### Crystals of two elements: Young's modulus and elastic constant C33

The table below lists Young's modulus and elastic constant C33 for 8 crystals of two elements. All values were calculated at the LDA level with GPAW.

| crystal | Young's modulus (GPa) | C33 (GPa) |
|---|---|---|
| MnFe2 (CdI2 type) | 469 | 694.5 |
| HfN (NiAs type) | 477 | 616.2 |
| NbMo3 (P4/mmm) | 302 | 477.5 |
| VIr (P4/mmm) | 370 | 460.7 |
| NbP (I4_1md) | 296 | 283.8 |
| SiSn (wurtzite) | 100 | 144.5 |
| Si5Sn3 (P-4m2) | 107 | 112.3 |
| BP (P-6m2) | 118 | 25.4 |

Crystals with a higher elastic constant C33 tend to have a higher Young's modulus as well, though not in every case. A counterexample is SiSn against BP: its elastic constant C33 is higher (144.5 GPa against 25.4 GPa), but its Young's modulus of 100 GPa is lower than the 118 GPa of BP. Of the crystals listed, HfN has the highest Young's modulus, at 477 GPa, and SiSn the lowest, at 100 GPa.